**Maximum shift of a host atom and outward shift of the neighbours of boron vacancies**

What follows are calculated maximum shift of a host atom and outward shift of the neighbours for 15 boron vacancies. I did the calculations in VASP at the PBEsol level.

| crystal | crystal structure | defect | max. shift of a host atom (Å) | mean outward shift of neighbours (Å) |
|---|---|---|---|---|
| BaB6 | R-3m | B vacancy, +3% biaxial strain in the (111) plane, cell of 27 atoms | 0.23 | 0.11 |
| B3BiO6 | C2 | B vacancy (4-fold site), cell of 29 atoms | 0.28 | 0.12 |
| FeCo2NiB4 | Amm2 | B vacancy (next to 2 B, 3 Co, 2 Fe and 2 Ni), cell of 23 atoms | 0.08 | −0.01 |
| ReB2 | P6_3/mmc | B vacancy, cell of 53 atoms | 0.05 | −0.05 |
| B6PN5 | R3 | B vacancy (site 4 of 4), cell of 47 atoms | 0.31 | 0.29 |
| BPO4 | I-4 | B vacancy, cell of 29 atoms | 0.22 | 0.06 |
| AlGa2BN4 | Pm | B vacancy, cell of 31 atoms | 0.52 | 0.38 |
| NbMoB4 | Pmmm | B vacancy (site 1 of 2), cell of 23 atoms | 0.08 | 0.00 |
| Al2B3N5 | R3m | B vacancy (site 3 of 3), cell of 39 atoms | 0.24 | 0.21 |
| ScRuB | P-62m | B vacancy (9-fold site), cell of 26 atoms | 0.07 | 0.03 |
| YB6 | Pm-3m | B vacancy, cell of 27 atoms | 0.11 | −0.08 |
| NiB | Cmcm | B vacancy, cell of 23 atoms | 0.09 | −0.03 |
| AlB5N6 | R3 | B vacancy (site 1 of 3), cell of 47 atoms | 0.37 | 0.14 |
| TaVBe2B2 | P-6m2 | B vacancy, cell of 23 atoms | 0.10 | −0.08 |
| HfB2 | P6/mmm | B vacancy, cell of 23 atoms | 0.04 | 0.04 |

I see a general trend: a larger outward shift of the neighbours usually comes with a larger maximum shift of a host atom. I'd point out the B vacancy in HfB2 and the B vacancy in YB6 as a counterexample. The B vacancy in HfB2 has an outward shift of the neighbours of 0.04 Å and the B vacancy in YB6 one of −0.08 Å, while their maximum shifts of a host atom are 0.04 Å and 0.11 Å, so the maximum shift of a host atom of the B vacancy in HfB2 is smaller. The B vacancy in ScRuB and the B vacancy in TaVBe2B2 likewise do not fit. Although the outward shift of the neighbours of the B vacancy in ScRuB is larger (0.03 Å versus −0.08 Å), the B vacancy in ScRuB has a maximum shift of a host atom of 0.07 Å, which is smaller than the 0.10 Å I got for the B vacancy in TaVBe2B2. I averaged the outward shift of the neighbours separately: 0.26 Å for the 4 crystals that contain nitrogen, and 0.01 Å for the rest.